The defect formation energy, density of states near the Fermi level and outward shift of the neighbours listed here for 17 point defects in crystals that contain titanium are calculated values (r2SCAN, the unnamed code).

```
crystal	crystal structure	defect	defect formation energy (eV)	DOS within 0.4 eV of the Fermi level (states/eV per atom)	mean outward shift of neighbours (Å)
HfTi3CN3	R3m	Hf vacancy, +4.5% biaxial strain in the (0001) plane, cell of 31 atoms	3.199	0.3	0.11
TiPd5Si	P4/mmm	Pd-on-Si antisite, cell of 28 atoms	2.946	0.3	0.10
ZrHfTi4N6	C2/m	N vacancy (next to 6 Ti), cell of 23 atoms	3.079	0.4	0.08
Ti3CN2	P-3m1	N vacancy, cell of 23 atoms	3.047	0.4	0.06
Ti6SiGe2	P-62m	Ti-on-Ge antisite, cell of 54 atoms	3.298	0.7	0.05
TiAlNi2	Heusler	Ti vacancy, cell of 31 atoms	2.893	0.7	0.04
TiMo8	I4/mmm	Ti-on-Mo antisite (next to 6 Mo and 2 Ti), cell of 27 atoms	-0.346	0.6	0.02
Ti2NbAl9	C2/m	Nb-on-Ti antisite, cell of 36 atoms	-0.160	0.3	0.01
Ti5Nb	P6/mmm	Nb-on-Ti antisite (14-fold site), cell of 36 atoms	0.161	1.2	0.01
TiMo7N8	P3m1	Mo vacancy (site 1 of 3), cell of 31 atoms	1.173	0.4	0.00
TiTaNb2C4	P2/m	Ti-on-Ta antisite, cell of 32 atoms	-0.672	0.3	-0.01
HfTi7Si8	Pm	Si vacancy (site 3 of 8), cell of 31 atoms	2.616	0.5	-0.02
TiMo6	C2/m	Mo vacancy (next to 8 Mo), cell of 27 atoms	3.509	0.7	-0.02
HfTi3Si8	C222	Ti vacancy (site 2 of 2), cell of 35 atoms	4.129	0.4	-0.03
Zr2HfTiSi4	Pm	Ti-on-Zr antisite (site 2 of 2), cell of 32 atoms	0.424	0.3	-0.05
Ti3MoSi2C6	C2	C vacancy (site 1 of 3), cell of 35 atoms	1.497	0.4	-0.08
TiIr2WO8	Immm	O vacancy (next to 2 Ir and 1 W), cell of 23 atoms	4.252	0.3	-0.08
```

Mean outward shift of the neighbours: 0.06 Å for the 4 crystals that contain nitrogen, 0.00 Å for the remaining ones. Here the density of states near the Fermi level gives no clear indication of the outward shift of the neighbours.

Defect energies are given for neutral defects, with atoms exchanged with the pure elements.